**Crystals of two elements and their mean nearest-neighbour distance, Young's modulus, bulk modulus and Poisson's ratio**

Let's start with the table. It has 17 crystals of two elements, and the mean nearest-neighbour distance, Young's modulus, bulk modulus and Poisson's ratio for each come from calculations with vdW-DF-cx in SIESTA.

| crystal | structure | mean nearest-neighbour distance (Å) | Young's modulus (GPa) | bulk modulus (GPa) | Poisson's ratio |
|---|---|---|---|---|---|
| MgI2 | CdI2 type | 2.945 | 29.2 | 18.77 | 0.241 |
| MgCl2 | CdI2 type | 2.530 | 32.4 | 19.78 | 0.227 |
| MgSe | wurtzite | 2.598 | 38.6 | 45.48 | 0.359 |
| PbSe | Cmcm | 2.871 | 38.9 | 40.25 | 0.339 |
| SnSe2 | R-3m | 2.756 | 42.0 | 29.94 | 0.266 |
| NiCl2 | CdI2 type | 2.377 | 47.0 | 31.56 | 0.252 |
| SeS | C2 | 2.334 | 48.0 | 31.44 | 0.245 |
| ZrSe2 | CdI2 type | 2.688 | 70.2 | 39.56 | 0.204 |
| MgTe | rock salt | 2.986 | 82.1 | 48.60 | 0.218 |
| PtTe2 | CdI2 type | 2.732 | 83.9 | 65.92 | 0.288 |
| ZnO | wurtzite | 1.984 | 97.6 | 147.09 | 0.389 |
| CaAl2 | P6/mmm | 2.854 | 99.5 | 50.02 | 0.169 |
| WS2 | P6_3/mmc | 2.417 | 115.3 | 62.95 | 0.195 |
| TiO2 | I4_1/amd | 1.936 | 156.1 | 182.29 | 0.357 |
| WS2 | Pa-3 | 2.417 | 160.9 | 163.33 | 0.336 |
| CoMo2 | Fmmm | 2.540 | 218.8 | 279.50 | 0.369 |
| CuIr | WC type | 2.644 | 244.2 | 251.96 | 0.339 |

There's a tendency here. Where the bulk modulus is higher, the Young's modulus is usually higher as well. Not every crystal fits, though. MgSe has a bulk modulus of 45.48 GPa against 31.44 GPa for SeS, but its Young's modulus, at 38.6 GPa, is lower than the 48.0 GPa of SeS. Among these crystals, CoMo2 has the highest bulk modulus, 279.50 GPa, while MgI2 has the lowest, 18.77 GPa.